The table below collects the volume per atom and density of states near the Fermi level for 12 crystals that contain silicon. Every value comes from a PBE+D3(BJ) calculation carried out in the unnamed plane-wave code.

| crystal | structure | volume per atom (Å³) | DOS within 0.2 eV of the Fermi level (states/eV per atom) |
|---|---|---|---|
| Li2SiPbO4 | Pmmm | 10.540 | 0.077 |
| Cu2SiPbO4 | Pmmm | 11.185 | 0.214 |
| ZnSiN2 | P-6m2 | 11.511 | 0.274 |
| SiC3 | Pmm2 | 11.595 | 0.054 |
| Na2SiPbO4 | Pmmm | 11.639 | 0.196 |
| CuSiO3 | Pmn2_1 | 12.243 | 0.357 |
| Ag2SiPbO4 | Pmmm | 12.662 | 0.204 |
| K2SiPbO4 | Pmmm | 15.062 | 0.256 |
| ZnSiCS | R3m | 15.414 | 0.222 |
| ZnSiSb2 | R3m | 27.423 | 0.205 |
| SiPbAs2 | R3m | 28.323 | 0.150 |
| SiSnSb2 | R3m | 34.374 | 0.177 |

The volume per atom is largest for SiSnSb2, with 34.374 Å³, and smallest for Li2SiPbO4, with 10.540 Å³. There is no evident connection between the density of states near the Fermi level and the volume per atom of the crystals listed here.